Let's start with the table. It holds the volume per atom, elastic constant C13 and elastic constant C12 of 9 crystals of three elements, all computed with PBE in the unnamed code.

\begin{tabular}{lrrr}
\hline
crystal & volume per atom (Å³) & C13 (GPa) & C12 (GPa) \\
\hline
TaNb2C3 (P-6m2) & 11.627 & 131 & 169 \\
NbSiC2 (P3m1) & 12.361 & 125 & 101 \\
WMoC (I-4m2) & 12.450 & 164 & 108 \\
Ti2MnCo (P4/mmm) & 13.109 & 98 & 106 \\
Zr6CN3 (R3) & 14.746 & 112 & 130 \\
ZnHgO2 (P3m1) & 14.933 & 82 & 70 \\
NiRhPb4 (I422) & 22.567 & 52 & 48 \\
MgZnTe2 (P4/mmm) & 25.458 & 32 & 41 \\
GaInSb2 (P-4m2) & 33.194 & 29 & 17 \\
\hline
\end{tabular}

Roughly speaking, the crystals with the larger volume per atom are the ones with the lower elastic constant C13, though there are exceptions. One pair that breaks the pattern is WMoC and TaNb2C3. The volume per atom of WMoC is 12.450 Å³ and that of TaNb2C3 is 11.627 Å³, yet the elastic constant C13 of WMoC, 164 GPa, is higher than the 131 GPa of TaNb2C3. The volume per atom spans from 11.627 Å³ for TaNb2C3 up to 33.194 Å³ for GaInSb2. A quick split helps here: the 4 crystals that contain carbon come to 12.796 Å³ in mean volume per atom, the others to 21.852 Å³.